# Table of computed ionisation energy and band gap for films with (11-20) faces

Below we give the ionisation energy and band gap for 9 films with (11-20) faces, as calculated with optB88-vdW in VASP. The crystal structures come from a prior relaxation with PBEsol.

```
crystal            crystal structure                    film  ionisation energy (eV)  band gap (eV)
Al2CO(11-20)                   P-6m2                   8.6 Å                    5.34          2.242
In3As2P(11-20)                  P3m1                   8.5 Å                    5.19          0.905
AlBN2(11-20)                       –  7 Å, Al at the surface                    5.10          2.083
B2PN(11-20)                      R3m                   8.7 Å                    5.08          0.333
GaInSbAs(11-20)                 P3m1                  10.7 Å                    4.99          0.694
SiGeSn2(11-20)                   R3m         8.6 Å, H-capped                    4.75          0.880
MgPbSeS(11-20)                   R3m                   6.0 Å                    4.74          0.894
SrZrBi2(11-20)                  R-3m                   4.3 Å                    4.35          0.745
Li4CuAuSb2(11-20)                R3m                  11.3 Å                    3.82          0.222
```

The largest band gap belongs to Al2CO(11-20) (2.242 eV) and the smallest band gap to Li4CuAuSb2(11-20) (0.222 eV). The band gap and the ionisation energy follow a common trend: where the band gap is larger, the ionisation energy is usually higher too. MgPbSeS(11-20) and B2PN(11-20) illustrate a departure: the band gap is 0.894 eV for MgPbSeS(11-20) and 0.333 eV for B2PN(11-20), but the ionisation energy of MgPbSeS(11-20) (4.74 eV) is lower than that of B2PN(11-20) (5.08 eV).